In the table, 10 point defects in crystals that contain selenium are given with their substitution energy and change in volume per atom, which were obtained from PET-OMat-S+D3(BJ) calculations in UPET.

```
crystal     crystal structure                      defect  substitution energy (eV)  change in volume (%)
Sb2TeSeS                  R3m  Zn-doped, cell of 35 atoms                     -0.45                -1.678
MoSe2                P6_3/mmc  Ni-doped, cell of 24 atoms                      3.07                -0.857
WSe2                 P6_3/mmc   S-doped, cell of 24 atoms                     -0.58                -0.705
W3MoSe8                  Pmm2  Cl-doped, cell of 24 atoms                      0.29                -0.325
GaInSe2                 P-6m2  Hg-doped, cell of 32 atoms                      1.02                -0.247
GaSe                    P-6m2  Nb-doped, cell of 32 atoms                      2.21                 0.401
Pt3SnSe2S6               P3m1   I-doped, cell of 36 atoms                      0.59                 1.451
CdHgSeS                   R3m  Bi-doped, cell of 28 atoms                      1.17                 2.118
Zn3Cd2SeS4                R3m  Br-doped, cell of 30 atoms                      0.89                 2.659
GeSnSe3S                 P3m1  Bi-doped, cell of 24 atoms                      0.18                 3.884
```

The change in volume per atom cannot be told from the substitution energy here, since no clear relation between the two is found. Among the listed crystals, the substitution energy is highest for Ni-doped MoSe2, at 3.07 eV, and lowest for S-doped WSe2, at -0.58 eV. In the defect energies, the defects are neutral and the atoms are exchanged with the pure elements.